Crystals that contain cerium: density, Poisson's ratio and longitudinal speed of sound

For 14 crystals that contain cerium, density, Poisson's ratio and longitudinal speed of sound were calculated with PET-OMat-S in UPET 0.3.1 and are tabulated below.

```
crystal         structure  density (g/cm³)  Poisson's ratio  longitudinal speed of sound (km/s)
CeY                  R-3m              6.1             0.22                                 3.2
LiCeBi       half-Heusler              7.3             0.30                                 3.2
Ce2GaSb4As           Cmmm              7.6             0.36                                 3.3
CeSn3          Cu3Au type              7.8             0.29                                 3.5
CeCoRu               Imma             10.1             0.46                                 3.8
CeAg2As2            P-3m1              7.5             0.32                                 3.9
LaCe2Ir9              R3m             16.2             0.36                                 4.1
CeS             rock salt              6.2             0.26                                 4.5
CeDyFe2Si2           P4mm              7.3             0.28                                 4.6
Ce2AsN               R-3m              7.4             0.28                                 4.7
Ce2Pt3Ru3B4        P6/mmm             12.1             0.32                                 5.1
CeAl3NiPd        P6_3/mmc              6.2             0.25                                 5.6
CeHfN2             P4/mmm             10.4             0.28                                 5.6
CeO2             fluorite              7.0             0.32                                 6.2
```

Poisson's ratio and density tend to increase together across the table. An exception is CeO2: its Poisson's ratio is higher than that of CeHfN2 (0.32 against 0.28), yet its density is lower (7.0 g/cm³ against 10.4 g/cm³). The density is highest for LaCe2Ir9, at 16.2 g/cm³, and lowest for CeY, at 6.1 g/cm³.